# Overview of minimum direct gaps for crystals that contain arsenic

I've put the minimum direct gaps of 7 crystals that contain arsenic into the table below. The figures come from mBJ calculations run in VASP. For the geometries, I used structures that had been relaxed with PBEsol beforehand. The mean atomic mass isn't a calculated result, of course: it follows directly from the formula.

| crystal | minimum direct gap (eV) | mean atomic mass (u) |
|---|---|---|
| Li2MgPbAsPO8 (P3) | 6.135 | 34.2 |
| InAsO4 (I4_1/a) | 3.580 | 42.3 |
| Al2GaAs3 (Imm2) | 2.314 | 58.1 |
| Al6SbAsP4 (Cm) | 1.773 | 40.2 |
| Al2SbAs (P-4m2) | 1.382 | 62.7 |
| SrZn2As2 (P-3m1) | 1.319 | 73.6 |
| GaInAs2 (P-4m2) | 0.863 | 83.6 |

Li2MgPbAsPO8 has the largest minimum direct gap in the table, at 6.135 eV, and GaInAs2 the smallest, at 0.863 eV. There is a general tendency for the minimum direct gap to be smaller where the mean atomic mass is higher. InAsO4 goes against this: its mean atomic mass is higher than that of Al6SbAsP4 (42.3 u against 40.2 u), yet its minimum direct gap is larger (3.580 eV against 1.773 eV).